# Crystals of space group Fdd2: formation energy and volume per atom

Calculations with MACE-MPA-0 in MACE supplied the formation energy and volume per atom shown for the 8 crystals of space group Fdd2 in this table.

\begin{tabular}{lrr}
\hline
crystal & formation energy (eV/atom) & volume per atom (Å³) \\
\hline
CoAg & 0.4261 & 14.618 \\
HfP2S6 & -0.6961 & 28.498 \\
Sr3As4 & -0.9325 & 28.791 \\
Sr3P4 & -0.9411 & 26.119 \\
In2O3 & -1.5965 & 12.715 \\
RbPH2O4 & -2.0110 & 13.876 \\
P2O5 & -2.1373 & 13.764 \\
Sc2O3 & -3.5525 & 11.335 \\
\hline
\end{tabular}

No crystal here exceeds Sr3As4 in volume per atom, and none falls below Sc2O3, whose value of 11.335 Å³ compares with 28.791 Å³ for Sr3As4. Crystals with a larger volume per atom tend to have a higher formation energy as well, though the trend is not strict. Compare Sr3As4 with CoAg. The former has the larger volume per atom, 28.791 Å³ against 14.618 Å³, but its formation energy is lower, −0.9325 eV/atom against 0.4261 eV/atom.